For 13 crystals of space group I-4, I calculated the minimum direct gap and effective hole mass with r2SCAN in GPAW, and the results are in the table below. Relaxation of the structures was done earlier, with PBEsol. Unlike the other columns, the mean atomic mass is simply worked out from the formula.

```
crystal    minimum direct gap (eV)  hole mass (mₑ)  mean atomic mass (u)
In2HgTe4                     0.973            0.18                   134
Ga2HgTe4                     1.228            0.20                   121
Al2HgTe4                     1.655            0.28                   109
CaGaInTe4                    1.095            0.49                   105
MgGaInTe4                    1.692            0.30                   103
ZnGa2Te4                     1.585            0.23                   102
Ga2HgS4                      2.193            0.43                    67
BPSe4                        1.832            0.41                    60
Ga2CdS4                      2.818            0.52                    54
ZnGa2S4                      3.020            0.47                    48
InPS4                        2.890            0.81                    46
YPS4                         2.509            0.59                    41
BPS4                         2.678            0.56                    28
```

- Where the effective hole mass is larger, the mean atomic mass tends to be lower.
- Against this, CaGaInTe4 has a larger effective hole mass than BPSe4 (0.49 mₑ against 0.41 mₑ), while its mean atomic mass is higher: 105 u against 60 u.
- The largest effective hole mass belongs to InPS4 (0.81 mₑ), while In2HgTe4 has the smallest (0.18 mₑ).